The following table collects the calculated density and volume per atom of 20 crystals of space group R3m. The calculations were carried out in UPET at the PET-OMAD-S level. Unlike the other columns, the mean atomic mass is obtained from the formula and not from calculation.

| crystal | density (g/cm³) | mean atomic mass (u) | volume per atom (Å³) |
|---|---|---|---|
| SnPb3Te4 | 7.9 | 156 | 32.9 |
| Al4GeC2 | 3.4 | 29 | 14.2 |
| ZrTaC2 | 8.3 | 74 | 14.9 |
| Al2Ga3Sb5 | 5.0 | 87 | 28.8 |
| ZnHg6Te6Se | 7.6 | 151 | 32.9 |
| CuAgBr2 | 5.5 | 83 | 24.9 |
| NiAgAsCl | 6.7 | 69 | 17.3 |
| Al2BiSb | 5.2 | 96 | 30.5 |
| YAgSeO | 6.7 | 73 | 18.0 |
| AlGaIn2As4 | 5.1 | 78 | 25.5 |
| Hf2NbN2 | 12.1 | 96 | 13.1 |
| Zn4SnTe4Se | 6.5 | 97 | 24.7 |
| TiCdP2 | 4.2 | 56 | 21.8 |
| MgSiGe | 3.5 | 42 | 19.6 |
| MgSnTeSe | 5.6 | 87 | 26.0 |
| Pb4TeSeS2 | 8.1 | 137 | 28.2 |
| KCNO | 1.7 | 20 | 19.9 |
| SrZrPd2Bi2 | 9.1 | 135 | 24.8 |
| BiSb | 8.5 | 165 | 32.3 |
| Zr3VC2N2 | 6.9 | 47 | 11.3 |

With almost equal mean atomic mass, at 96 u for Hf2NbN2 and 97 u for Zn4SnTe4Se, the two crystals differ distinctly in volume per atom, at 13.1 Å³ and 24.7 Å³ respectively. Crystals with a higher mean atomic mass tend to have a larger volume per atom as well.

The tendency does not hold for Hf2NbN2 and TiCdP2. With a mean atomic mass of 96 u, Hf2NbN2 exceeds TiCdP2 (56 u), but the volume per atom of Hf2NbN2, 13.1 Å³, is smaller than that of TiCdP2, 21.8 Å³. The tendency is also violated by SrZrPd2Bi2 relative to Al2Ga3Sb5. With 135 u, the mean atomic mass of SrZrPd2Bi2 is higher than the 87 u of Al2Ga3Sb5, whereas the volume per atom of SrZrPd2Bi2 is smaller, at 24.8 Å³ against 28.8 Å³. The mean volume per atom is 15.1 Å³ over the 4 crystals that contain carbon and 25.1 Å³ over the remaining ones.